### Overview of effective hole mass, formation energy, effective electron mass and minimum direct gap in crystals of space group P3m1

Values of effective hole mass, formation energy, effective electron mass and minimum direct gap were calculated for 11 crystals of space group P3m1 using LDA in VASP 6.6.1 and are tabulated here.

| crystal | hole mass (mₑ) | formation energy (eV/atom) | electron mass (mₑ) | minimum direct gap (eV) |
|---|---|---|---|---|
| In4Se3S | 0.10 | −0.502 | 0.07 | 0.3 |
| MgZn5Se6 | 0.29 | −0.746 | 0.11 | 1.4 |
| ScGaIn4N6 | 0.29 | −0.553 | 0.11 | 0.5 |
| Ga7InP8 | 0.34 | −0.367 | 0.18 | 0.8 |
| Mg5CdTe3S3 | 0.33 | −1.036 | 0.18 | 0.7 |
| ScGa5N6 | 0.60 | −0.963 | 0.22 | 2.2 |
| Al4GaInN6 | 0.79 | −1.268 | 0.34 | 1.5 |
| YAlO3 | 1.25 | −3.424 | 0.39 | 3.3 |
| Si5SnC6 | 0.62 | 0.003 | 0.45 | 2.4 |
| Si5GeC6 | 0.61 | −0.151 | 0.47 | 3.1 |
| Al3GaB2N6 | 0.71 | −1.218 | 0.55 | 3.8 |

- The effective hole mass ranges from 0.10 mₑ for In4Se3S to 1.25 mₑ for YAlO3.
- As a rule, the effective hole mass rises as the effective electron mass rises, although individual crystals deviate.
- One exception is Si5GeC6 compared with Al4GaInN6. Its effective electron mass of 0.47 mₑ exceeds the 0.34 mₑ of Al4GaInN6, while its effective hole mass of 0.61 mₑ is smaller than the 0.79 mₑ of Al4GaInN6.
- Crystals that contain aluminium, 3 in total, average 0.92 mₑ in effective hole mass, compared with 0.40 mₑ for the remaining ones.